Calculated Fermi velocity and density of states near the Fermi level: crystals that contain silver

Calculated Fermi velocity and density of states near the Fermi level are given here for 18 crystals that contain silver. The method is PBEsol+SOC, and the program is FLEUR MaX-R8.1. The structures used here come from an earlier relaxation with PBEsol. The column of mean atomic mass needs no calculation. The formula fixes it.

| crystal | mean Fermi velocity (×10⁵ m/s) | mean atomic mass (u) | DOS within 0.2 eV of the Fermi level (states/eV per atom) |
|---|---|---|---|
| Zr2AgPt (P4/mmm) | 3.67 | 121.35 | 1.00 |
| NbAg (Cmmm) | 5.44 | 100.39 | 0.75 |
| AgMo (Cmmm) | 5.62 | 101.91 | 0.68 |
| TaAg (Cmmm) | 5.44 | 144.41 | 0.67 |
| Zr2Ag (I4/mmm) | 4.15 | 96.77 | 0.63 |
| LuYAgOs (F-43m) | 5.62 | 140.49 | 0.53 |
| Ag2AuSb (P-3m1) | 9.67 | 133.62 | 0.33 |
| LiAgPtSn (F-43m) | 10.02 | 107.15 | 0.32 |
| Ag2AuSn (P-3m1) | 10.97 | 132.85 | 0.30 |
| InAg2Au (P-3m1) | 10.06 | 131.88 | 0.30 |
| LiAg3 (I4/mmm) | 10.68 | 82.64 | 0.29 |
| CuAg (CsCl type) | 12.43 | 85.71 | 0.29 |
| CdAg2Au (P-3m1) | 11.21 | 131.28 | 0.29 |
| LiAlAg2 (Heusler) | 12.15 | 62.42 | 0.27 |
| LiInAg2 (Heusler) | 12.56 | 84.38 | 0.27 |
| ZnAg (CsCl type) | 14.09 | 86.62 | 0.24 |
| LiAg2Sn (Heusler) | 11.93 | 85.35 | 0.23 |
| InAgO (P4/mmm) | 6.18 | 79.56 | 0.19 |

Where the Fermi velocity is higher, the density of states near the Fermi level is usually lower. One exception is CuAg. Its Fermi velocity of 12.43 ×10⁵ m/s exceeds the 6.18 ×10⁵ m/s of InAgO. Its density of states near the Fermi level, 0.29 states/eV per atom, is nevertheless higher than the 0.19 states/eV per atom of InAgO.